Crystals that contain magnesium: band gap and volume per atom

The table lists band gap and volume per atom for 17 crystals that contain magnesium, calculated with LAK in VASP. The mean atomic mass follows directly from the formula of each crystal and is not a result of the calculations.

```
crystal,mean atomic mass (u),band gap (eV),volume per atom (Å³)
MgTe (zinc blende),76,3.205,34.6
CaMgTe4 (P2_1/c),96,1.891,34.2
MgZnTeSe (Pmm2),74,2.056,28.6
MgCdS2 (P3m1),50,2.724,24.6
Na2MgS2 (P-4m2),27,3.629,24.1
Mg3ZnSe2S2 (P3m1),45,3.004,23.9
CaMg2As2 (P-3m1),48,1.920,23.6
MgIn (P4/mmm),70,0.000,23.5
MgZnSeS (P3m1),50,2.691,23.3
SrMgS2 (R-3m),44,3.360,22.6
MgGeP2 (I-42d),40,2.116,22.5
MgZn2SeS2 (P3m1),50,2.559,22.2
MgH2 (Imma),9,3.165,16.4
MgSnN2 (R3m),43,0.220,14.3
MgBe2P2 (P-3m1),21,1.229,14.2
Mg3SnO4 (Pm-3m),32,0.000,11.9
Mg3CdO4 (Pm-3m),31,2.066,10.8
```

Of all entries, MgTe has the largest volume per atom, 34.6 Å³, and Mg3CdO4 the smallest volume per atom, 10.8 Å³. The table shows a tendency for the mean atomic mass to be higher in crystals whose volume per atom is larger. Against the trend, Na2MgS2, although its volume per atom (24.1 Å³) is larger than that of MgZn2SeS2 (22.2 Å³), has a mean atomic mass of 27 u, which is lower than the 50 u of MgZn2SeS2. Mean volume per atom: 32.5 Å³ for the 3 crystals that contain tellurium, 19.9 Å³ for the rest.